### Crystals that contain yttrium: volume per atom, band gap and density

The following table gives the volume per atom, band gap and density of 6 crystals that contain yttrium. The values are results of PBE calculations carried out in VASP 6.6.1. Unlike the other quantities, the mean atomic mass requires no calculation beyond the formula. Band gaps calculated with PBE are usually smaller than measured ones.

```
crystal            volume per atom (Å³)  band gap (eV)  mean atomic mass (u)  density (g/cm³)
Y4MgScFe2 (R-3m)                   23.7           0.00                  67.1             4.71
Y2In (P6_3/mmc)                    28.5           0.00                  97.5             5.68
Y3TaO7 (Cmmm)                      13.7           3.37                  50.9             6.17
Y2ZrS2N2 (P-6m2)                   18.9           0.84                  51.6             4.53
Y2ZrHf2Ti3 (Fmm2)                  22.8           0.00                  96.2             7.00
YScAl2N4 (R-3m)                    10.8           0.60                  30.5             4.70
```

The mean atomic mass and the band gap broadly run against each other: crystals whose mean atomic mass is higher mostly have a smaller band gap. Y3TaO7 and YScAl2N4 do not fit the pattern. With 50.9 u, Y3TaO7 has a higher mean atomic mass than YScAl2N4 with 30.5 u, yet the band gap of Y3TaO7 (3.37 eV) is larger than that of YScAl2N4 (0.60 eV). Y3TaO7 and Y2ZrS2N2 have almost the same mean atomic mass (50.9 u and 51.6 u) but a clearly different band gap (3.37 eV and 0.84 eV).